Below are the lattice parameter a and elastic constant C33 of 11 crystals of space group P3m1 that contain carbon, each obtained from a PBE calculation in GPAW.

| crystal | a (Å) | C33 (GPa) |
|---|---|---|
| MoSi3C4 | 3.109 | 491.12 |
| Si3SnC4 | 3.222 | 456.79 |
| TaSiC2 | 3.238 | 375.94 |
| NbVC | 3.029 | 403.38 |
| Li3LaSeC | 4.042 | 113.63 |
| SiPbC2 | 3.421 | 346.52 |
| TiSiC2 | 3.216 | 215.31 |
| SiC2 | 2.946 | 664.15 |
| Si2SnC3 | 3.259 | 430.30 |
| Si4SnC5 | 3.197 | 476.36 |
| TiWC | 3.008 | 463.82 |

SiC2 sits at the bottom in lattice parameter a with 2.946 Å. Li3LaSeC sits at the top with 4.042 Å. In most cases, the elastic constant C33 is lower where the lattice parameter a is larger. One case against the trend: for Si2SnC3 the lattice parameter a is 3.259 Å and the elastic constant C33 is 430.30 GPa, for TiSiC2 the lattice parameter a is 3.216 Å and the elastic constant C33 is 215.31 GPa. The larger lattice parameter a here comes with the higher elastic constant C33. The same holds for MoSi3C4 against TiWC: lattice parameter a 3.109 Å against 3.008 Å, hence larger for MoSi3C4, while the elastic constant C33 of MoSi3C4 (491.12 GPa) is higher than the 463.82 GPa of TiWC.